**Calculated band gap and formation energy for a set of crystals of space group I-4m2 that contain oxygen**

The table below gives the band gap and formation energy of 9 crystals of space group I-4m2 that contain oxygen, all calculated with r2SCAN in the unnamed plane-wave code.

| crystal | band gap (eV) | formation energy (eV/atom) |
|---|---|---|
| TiVO4 | 0.000 | -2.93 |
| La3Mo2N3O4 | 0.000 | -2.24 |
| SrCu4PbO4 | 1.581 | -1.12 |
| LaTa2AgO7 | 1.876 | -2.88 |
| HfSi2GeO8 | 2.243 | -2.68 |
| Ti2SiGeO8 | 3.096 | -2.73 |
| ZrHfTi2O8 | 3.994 | -3.45 |
| Zr2SiGeO8 | 5.237 | -3.10 |
| Hf2SiGeO8 | 5.688 | -3.12 |

The formation energy and the band gap mostly run opposite: where the formation energy is higher, the band gap tends to be smaller. Not every pair follows the tendency. HfSi2GeO8 has a higher formation energy than TiVO4 (-2.68 eV/atom against -2.93 eV/atom), yet its band gap of 2.243 eV is larger than the 0.000 eV of TiVO4.